**Calculated density, mean nearest-neighbour distance and minimum direct gap of crystals of four elements**

We calculate the density, mean nearest-neighbour distance and minimum direct gap of 10 crystals of four elements with PBE, using VASP, and collect the results in the table below.

| crystal | structure | density (g/cm³) | mean nearest-neighbour distance (Å) | minimum direct gap (eV) |
|---|---|---|---|---|
| SrCaMg2H8 | P-3m1 | 1.5 | 1.91 | 2.50 |
| NaGaSi2O6 | C2/c | 3.7 | 1.74 | 4.23 |
| MgCu2SnS4 | I-4 | 3.9 | 2.36 | 0.29 |
| Al5Ga2InN8 | P-42m | 4.5 | 1.93 | 2.37 |
| CaZn2CdO4 | Amm2 | 4.7 | 2.06 | 0.86 |
| K2TaSbO6 | Fm-3m | 6.1 | 2.17 | 2.28 |
| KLa2TaO6 | P4mm | 6.3 | 2.21 | 2.24 |
| LaGaIn2O6 | R3 | 6.7 | 2.10 | 2.05 |
| VAu3Se3S | R3m | 6.9 | 2.40 | 0.72 |
| Sn2Pb3Te3Se2 | I4mm | 7.1 | 3.03 | 0.29 |

Crystals with a larger mean nearest-neighbour distance tend to have a smaller minimum direct gap, although the trend is not strict. The tendency does not hold for K2TaSbO6 and CaZn2CdO4. With a mean nearest-neighbour distance of 2.17 Å, K2TaSbO6 exceeds CaZn2CdO4 (2.06 Å) in this respect, but its minimum direct gap of 2.28 eV is larger than that of CaZn2CdO4, which is 0.86 eV. Averaged over the 3 crystals that contain gallium, the minimum direct gap is 2.88 eV, compared with 1.31 eV for the rest. The results do not reveal which of these crystals can be produced. Several of them remain purely theoretical.